## Computed Fermi velocity and maximum atomic spin moment across crystals that contain cobalt

This entry collects 7 crystals that contain cobalt. For each one, the Fermi velocity and maximum atomic spin moment were calculated with WC, and the runs were done in FLEUR MaX-R8.1. Structures were relaxed with PBEsol first, and the properties were then calculated on those fixed structures with a different method.

```
crystal   structure  mean Fermi velocity (×10⁵ m/s)  max. spin moment of an atom (μB)
CoCuAg2        Pmm2                           2.729                             1.655
CoNi      CsCl type                           2.243                             1.688
CoPd         P4/mmm                           3.305                             1.910
Fe2Co        I4/mmm                           2.491                             1.887
CoIr2     CdI2 type                           4.639                             1.400
TiCo      CsCl type                           3.253                             0.721
Co3Pd    Cu3Au type                           3.238                             1.789
```

At 1.910 μB, CoPd tops the table in maximum atomic spin moment, while TiCo sits at the bottom with 0.721 μB. Within this table, the Fermi velocity and the maximum atomic spin moment look unrelated. A similar Fermi velocity does not guarantee a similar maximum atomic spin moment. Compare CoPd (3.305 ×10⁵ m/s, 1.910 μB) with TiCo (3.253 ×10⁵ m/s, 0.721 μB).